**Table of density, formation energy, band gap and volume per atom for crystals of three elements**

For 10 crystals of three elements, the density, formation energy, band gap and volume per atom were calculated with AM05 using SIESTA, and the results are collected in the following table.

| crystal | density (g/cm³) | formation energy (eV/atom) | band gap (eV) | volume per atom (Å³) |
|---|---|---|---|---|
| MgSiN2 (Pna2_1) | 3.089 | −1.3430 | 4.052 | 10.806 |
| ZrHfO4 (P2_1) | 8.295 | −3.5450 | 3.952 | 11.134 |
| LiTaO3 (P4/mbm) | 6.907 | −2.6699 | 2.270 | 11.342 |
| TiSiC2 (P6_3mc) | 3.551 | −0.0563 | 1.153 | 11.689 |
| MgSnS3 (Cm) | 3.558 | −0.6441 | 0.696 | 22.327 |
| Ni2AgRh (P3m1) | 10.514 | 0.2337 | 0.000 | 12.957 |
| InAg9Sn2 (P-6m2) | 9.842 | 0.0700 | 0.000 | 18.602 |
| Pd2RuBi3 (R-3c) | 11.948 | −0.0243 | 0.000 | 21.793 |
| AlCuTe2 (R3m) | 5.171 | −0.1337 | 0.000 | 27.753 |
| TiNb3N2 (Imm2) | 7.511 | −1.1577 | 0.000 | 13.066 |

A larger band gap usually goes together with a smaller volume per atom in this table. The comparison of MgSnS3 with Ni2AgRh runs against this pattern. Although MgSnS3 has a larger band gap (0.696 eV versus 0.000 eV), its volume per atom of 22.327 Å³ is larger than that of Ni2AgRh (12.957 Å³).